Table of elastic constant C13, shear modulus and elastic constant C44 for crystals that contain nitrogen

This table contains 11 crystals that contain nitrogen with their elastic constant C13, shear modulus and elastic constant C44, calculated with MACE-MPA-0 in MACE 0.3.16.

\begin{tabular}{lrrrr}
\hline
crystal & structure & C13 (GPa) & shear modulus (GPa) & C44 (GPa) \\
\hline
Zr2HfN3 & P-3m1 & 190 & 129 & 152.1 \\
TaCrMo2N4 & P3m1 & 248 & 162 & 148.8 \\
Ti4CN3 & P-3m1 & 146 & 159 & 121.6 \\
Zr2HfCrN4 & P4mm & 150 & 114 & 87.2 \\
Mn6Hg2CN & P4/mmm & 82 & 74 & 86.4 \\
ZrTi2NbN4 & P4mm & 144 & 118 & 85.3 \\
Ga3In5N8 & P-4 & 104 & 59 & 85.0 \\
HfMoCN & P-6 & 155 & 60 & 69.2 \\
NbMoN2 & P321 & 234 & 40 & 64.0 \\
HfNb4N5 & I4/mmm & 197 & 102 & 60.5 \\
AlIn2As2N & P3m1 & 47 & 27 & 21.8 \\
\hline
\end{tabular}

In most cases, the higher the shear modulus, the higher the elastic constant C44. HfNb4N5 departs from the tendency relative to Ga3In5N8: shear modulus 102 GPa against 59 GPa, elastic constant C44 60.5 GPa against 85.0 GPa. Its elastic constant C44 is thus lower although its shear modulus is higher. The highest shear modulus in the table is that of TaCrMo2N4 (162 GPa), the lowest that of AlIn2As2N (27 GPa).